This table brings together the degree of spin polarisation near the Fermi level and density of states near the Fermi level of 9 crystals that contain palladium. The numbers come from calculations with PW91 in FLEUR. Before these calculations, all structures had been relaxed with PBEsol. Unlike the other columns, the mean atomic mass is taken straight from the formula. These results don't show which of the crystals can be made in practice, and a few of them exist only on paper.

```
crystal,mean atomic mass (u),degree of spin polarisation (%),DOS within 0.2 eV of the Fermi level (states/eV per atom)
Fe2CoNi4Pd (Pmmm),63.98,51,0.6
FeCoNi5Pd (P4/mmm),64.33,78,1.3
Co3Pd (R-3m),70.80,71,1.1
Fe2Pd (P-6m2),72.70,72,1.1
Ni2Pd (P-6m2),74.60,80,2.0
Co2Pd (Immm),74.76,76,1.1
CoCuPd (P-3m1),76.30,62,0.9
FePd (R-3m),81.13,67,0.8
Fe2Ni2PdPt3 (Pmmm),115.09,55,0.9
```

Ni2Pd stands out with the highest degree of spin polarisation near the Fermi level in the table (80 %), and Fe2CoNi4Pd has the lowest degree of spin polarisation near the Fermi level (51 %). Sorting the table by density of states near the Fermi level shows that the degree of spin polarisation near the Fermi level mostly increases along with it, in the sense that a higher density of states near the Fermi level tends to go with a higher degree of spin polarisation near the Fermi level. Not every crystal fits, though. Fe2Ni2PdPt3 has a density of states near the Fermi level of 0.9 states/eV per atom against 0.8 states/eV per atom for FePd, but its degree of spin polarisation near the Fermi level, at 55 %, is lower than the 67 % of FePd.